## Net spin moment per atom, band gap on the k-point mesh and formation energy of crystals of three elements

In this section we look at 12 crystals of three elements, whose net spin moment per atom, band gap on the k-point mesh and formation energy were calculated with PBE+U in VASP and are given in the table below. Gaps under 0.1 eV are given as zero.

```
crystal	net moment per atom (μB)	gap on the k-point mesh (eV)	formation energy (eV/atom)
Li3Gd2Os (P6_3/mmc)	2.446	0.0	0.042
GdFe10Si2 (Immm)	1.016	0.0	-0.235
Gd6Cd4Ni13 (Im-3m)	1.864	0.0	-0.289
Gd2Al3Co (P6_3/mmc)	2.467	0.0	-0.442
EuPtSb (Pnma)	0.000	0.0	-0.957
Eu3Al2As4 (C2/c)	2.333	0.6	-0.963
CoSnO3 (R-3)	0.000	1.4	-1.750
Sr4Co6O13 (Fmm2)	0.000	1.2	-1.927
FeWO4 (P2/c)	0.000	2.6	-2.037
FeB2O4 (C2/c)	0.000	3.7	-2.456
V2SiO5 (Cmc2_1)	0.000	2.4	-2.703
Mn3CoF8 (P-4)	0.000	3.8	-2.777
```

Splitting the table into the 4 crystals that contain gadolinium and those that do not, we find mean values of the band gap on the k-point mesh of 0.0 eV and 2.0 eV respectively. In most cases, a crystal with a larger band gap on the k-point mesh has a lower formation energy, though this should be read as a tendency rather than a strict rule. Looking closely, CoSnO3 and Sr4Co6O13 do not fit the pattern. The band gap on the k-point mesh is 1.4 eV for CoSnO3 and 1.2 eV for Sr4Co6O13, while the formation energy is -1.750 eV/atom for CoSnO3 and -1.927 eV/atom for Sr4Co6O13, so the formation energy of CoSnO3 is higher.